### Table of ionisation energy, electron affinity and band gap: single layers

Below are ionisation energy, electron affinity and band gap of 13 single layers, all computed with HSE03 in VASP 6.6.1. Structural relaxation used a different method, PBE.

| crystal | ionisation energy (eV) | electron affinity (eV) | band gap (eV) |
|---|---|---|---|
| CaZnH4O4 | 5.5 | 1.3 | 4.13 |
| Zn2CdHgCl8 | 8.3 | 4.6 | 3.75 |
| PbO | 5.0 | 1.9 | 3.16 |
| GeSnCl4 | 7.3 | 4.3 | 3.07 |
| CaHgH4O4 | 5.3 | 2.3 | 3.04 |
| GaP | 5.7 | 3.7 | 1.98 |
| ZnO | 5.1 | 3.1 | 1.95 |
| CrSBr | 6.9 | 5.3 | 1.56 |
| CrCoS2Br2 | 6.6 | 5.4 | 1.20 |
| Sb2Se3 | 5.5 | 4.4 | 1.09 |
| GeTe | 4.4 | 3.3 | 1.04 |
| ZrPtSe4 | 5.5 | 4.9 | 0.64 |
| TiSnS4 | 6.9 | 6.3 | 0.58 |

By and large, the crystals with the higher ionisation energy are also those with the larger electron affinity. CaZnH4O4 and GeTe break the pattern. The ionisation energy of CaZnH4O4 is higher (5.5 eV against 4.4 eV), but its electron affinity is smaller (1.3 eV against 3.3 eV).